### Crystals that contain cobalt compared by Debye temperature, Poisson's ratio and mean nearest-neighbour distance

Take 11 crystals that contain cobalt. Their Debye temperature, Poisson's ratio and mean nearest-neighbour distance, as listed below, were obtained from PET-OMat-S calculations in UPET. One column is different. The mean atomic mass comes from the formula, not from the calculations.

| crystal | structure | elastic Debye temperature (K) | Poisson's ratio | mean nearest-neighbour distance (Å) | mean atomic mass (u) |
|---|---|---|---|---|---|
| AlInCoNi | I4/mmm | 312.90 | 0.3722 | 2.60 | 64.9 |
| Co3Cu3Sb2 | Amm2 | 315.28 | 0.3295 | 2.56 | 76.4 |
| Al4CoAs4Se | R3m | 328.59 | 0.2807 | 2.45 | 54.6 |
| Co3Ni3Sn2 | Pmm2 | 335.76 | 0.3501 | 2.55 | 73.8 |
| ZrCo2SnH6 | Amm2 | 352.72 | 0.3515 | 1.73 | 33.4 |
| FeCoRuGe | R-3m | 388.10 | 0.3424 | 2.50 | 72.1 |
| CoNi5CuPt | I2_12_12_1 | 403.35 | 0.3155 | 2.49 | 76.4 |
| CoRh | P3m1 | 459.36 | 0.2717 | 2.52 | 80.9 |
| ZrTiCo4Si4 | C2/m | 526.42 | 0.2871 | 2.34 | 48.7 |
| TiAl5Co | P4/mmm | 574.87 | 0.2305 | 2.53 | 34.5 |
| MnFe2CoB4 | Pm | 758.24 | 0.2551 | 1.97 | 33.6 |

Put the Debye temperature next to the Poisson's ratio. Where the Debye temperature is higher, the Poisson's ratio is mostly lower. ZrCo2SnH6 and Co3Cu3Sb2 break the pattern. The Debye temperature of ZrCo2SnH6 is higher: 352.72 K against 315.28 K. But its Poisson's ratio is higher: 0.3515 against 0.3295. In the table, MnFe2CoB4 has the highest Debye temperature. That value is 758.24 K. At the other end sits AlInCoNi, with 312.90 K.